### Defect formation energy, outward shift of the neighbours and maximum shift of a host atom of nitrogen vacancies

The defect formation energy, outward shift of the neighbours and maximum shift of a host atom shown here for 17 nitrogen vacancies were not measured but calculated, with MACE-MPA-0 as implemented in MACE 0.3.16.

```
crystal   crystal structure                                                                             defect  defect formation energy (eV)  mean outward shift of neighbours (Å)  max. shift of a host atom (Å)
Al2GaN3                P3m1                                          N vacancy (site 3 of 6), cell of 47 atoms                          4.74                                -0.086                           0.23
Si5SnN8                R-3m                                         N vacancy (next to 4 Si), cell of 27 atoms                          4.67                                 0.098                           0.13
Si5GeN8                  Cc                                          N vacancy (site 4 of 8), cell of 27 atoms                          4.65                                -0.073                           0.10
Si2GeN4              P2_1/m                                          N vacancy (site 3 of 4), cell of 27 atoms                          4.64                                -0.069                           0.13
Al2PN                   R3m                                                        N vacancy, cell of 27 atoms                          3.57                                 0.027                           0.46
Ga7InN8                P3m1                                          N vacancy (site 3 of 8), cell of 47 atoms                          3.38                                -0.074                           0.08
Nb2N                  P-31m                                          N vacancy (site 2 of 2), cell of 26 atoms                          3.29                                 0.006                           0.01
Zr4CN3                 Pmmm                                          N vacancy (site 1 of 2), cell of 31 atoms                          3.24                                 0.056                           0.08
HfTiCN                  R3m                                                        N vacancy, cell of 27 atoms                          3.19                                 0.085                           0.11
HfNbN2                P-3m1                                         N vacancy (next to 6 Hf), cell of 31 atoms                          2.99                                 0.028                           0.03
YScN2                  C2/m                                 N vacancy (next to 2 Sc and 4 Y), cell of 31 atoms                          2.95                                 0.108                           0.15
HfSi5N8                 I-4                                         N vacancy (next to 2 Si), cell of 27 atoms                          2.55                                -0.050                           0.36
ZrMoN2                P-6m2                                                        N vacancy, cell of 35 atoms                          2.32                                -0.036                           0.05
Ta2NbN3                Pmm2                                          N vacancy (site 2 of 4), cell of 23 atoms                          2.16                                -0.040                           0.17
Zr3Si3N8                 R3                                         N vacancy (next to 1 Si), cell of 27 atoms                          2.08                                -0.107                           0.75
WMoN2                  P3m1  N vacancy (site 4 of 4), −2% biaxial strain in the (0001) plane, cell of 31 atoms                          1.42                                -0.047                           0.06
Sn3N4                P6_3/m                                          N vacancy (site 2 of 2), cell of 27 atoms                          0.43                                -0.160                           0.21
```

Among these crystals, the N vacancy in Sn3N4 had the lowest defect formation energy (0.43 eV) and the N vacancy in Al2GaN3 the highest (4.74 eV). No clear relation between the outward shift of the neighbours and the defect formation energy was evident in this table. The defects carried no charge, and their energies were referenced to the pure elements as the source and sink of atoms.